This table gives the formation energies of 11 crystals that contain niobium. The values come from r2SCAN calculations run in VASP. The mean atomic mass is not a result of the calculations. It follows from the formula.

```
crystal	mean atomic mass (u)	formation energy (eV/atom)
Hf2NbMoN4 (I-4m2)	75.2	-1.360
Ta3Nb3AsP5 (Cm)	87.6	-0.993
Nb3WO8 (C2/m)	49.2	-2.592
NbVO4 (P2_1)	34.6	-2.857
Zr2HfNbW4Si8 (Pm)	88.4	-0.356
BaSrZrNbO6 (F-43m)	50.5	-3.367
NbNi4P2 (P4_2/mnm)	55.7	-0.665
TiNbO4 (Cm)	34.1	-3.049
TiNb2MoS8 (Pm)	48.8	-1.023
KYNb2O6 (I-42m)	41.0	-2.928
Ta3NbRh12 (Im-3m)	116.9	-0.624
```

The largest value of the formation energy is -0.356 eV/atom, for Zr2HfNbW4Si8. The smallest is -3.367 eV/atom, for BaSrZrNbO6. As a rule, a higher formation energy comes with a higher mean atomic mass. The trend is clear but not strict. NbVO4 and BaSrZrNbO6 go against this tendency. NbVO4 has the higher formation energy of the two (-2.857 eV/atom against -3.367 eV/atom). Yet its mean atomic mass is lower (34.6 u against 50.5 u). For the 5 crystals that contain oxygen, the formation energy averages -2.959 eV/atom. For all others it averages -0.837 eV/atom.